Point defects in crystals that contain nickel and their change in volume per atom and distance to the site's neighbours

For 16 point defects in crystals that contain nickel, we compute the change in volume per atom and distance to the site's neighbours with PET-OMat-S, using UPET, and collect the results in the table below.

| crystal | crystal structure | defect | change in volume (%) | mean distance to neighbours (Å) |
|---|---|---|---|---|
| NiF2 | rutile | Al-doped, cell of 24 atoms | -2.8 | 1.8525 |
| CaNi4O8 | R-3m | Co-doped, cell of 26 atoms | -1.5 | 1.9009 |
| NiSi2 | fluorite | Co-doped, cell of 24 atoms | -1.0 | 2.3184 |
| CoNi2Si6 | Immm | 4.17% Ge | 0.8 | 2.3826 |
| MnNiP | P-62m | Se-doped, cell of 27 atoms | 2.7 | 2.5123 |
| MnFe2Co2Ni7 | Pmmm | 7.14% Cu | 0.5 | 2.5350 |
| Al4Co3Ni2Ru3 | P2/m | 11.1% Pd | 1.2 | 2.5450 |
| GaNi6Si | P4/mmm | 4.17% Pt | 1.8 | 2.5469 |
| Ga2FeNi5N2 | I4/mmm | 20% In | 14.0 | 2.5904 |
| NiRuSi2 | P2_1 | 12.5% Fe | -1.2 | 2.5992 |
| Ni3Pt | R-3m | 16.7% Pd | 4.4 | 2.6497 |
| HfNi3 | P6_3/mmc | Zr-doped, cell of 24 atoms | 0.3 | 2.6632 |
| Ni5Te8 | P-3m1 | 6.25% I | 0.9 | 2.7041 |
| In5Ni2AuPd2 | Pm | 10% Mg | -0.8 | 2.9318 |
| Zr2CoNiSi4 | Pm | 25% Hf | -0.4 | 3.0311 |
| NiAuSn6Bi2 | C2 | 5.56% In | -0.2 | 3.0988 |

NiAuSn6Bi2 with 5.56% In has the largest distance to the site's neighbours in the table (3.0988 Å), and Al-doped NiF2 has the smallest distance to the site's neighbours (1.8525 Å). For this set of crystals, knowing the change in volume per atom tells us little about the distance to the site's neighbours.